Below are 10 crystals that contain zirconium. Their band gaps were calculated using LDA as implemented in ABINIT. The crystal structures had been relaxed beforehand with PBE. The mean atomic mass is not a calculated result but follows from the formula.

| crystal | structure | band gap (eV) | mean atomic mass (u) |
|---|---|---|---|
| ZrSiO4 | F-43m | 4.809 | 31 |
| Sr2ZrTiO6 | Fm-3m | 2.338 | 41 |
| ZrHfSn2O8 | P222 | 2.681 | 53 |
| SrZrTiPbO6 | Pmm2 | 2.351 | 53 |
| CaZrHfPbO6 | F-43m | 2.915 | 61 |
| ZrTiPb2O6 | P4/mmm | 1.662 | 65 |
| ZrHfNbCN2 | P4/mmm | 0.000 | 67 |
| ZrTi | CsCl type | 0.000 | 70 |
| ZrWC2 | R-3m | 0.000 | 75 |
| ZrRh | CsCl type | 0.000 | 97 |

Splitting the table, the 6 crystals that contain oxygen give a mean band gap of 2.793 eV, the remainder 0.000 eV. In most cases a crystal with a higher mean atomic mass has a smaller band gap. Compare CaZrHfPbO6 and Sr2ZrTiO6: 61 u against 41 u for the mean atomic mass, but 2.915 eV against 2.338 eV for the band gap, so the band gap of CaZrHfPbO6 is larger despite its higher mean atomic mass.

Calculated with LDA, band gaps generally come out smaller than measured ones.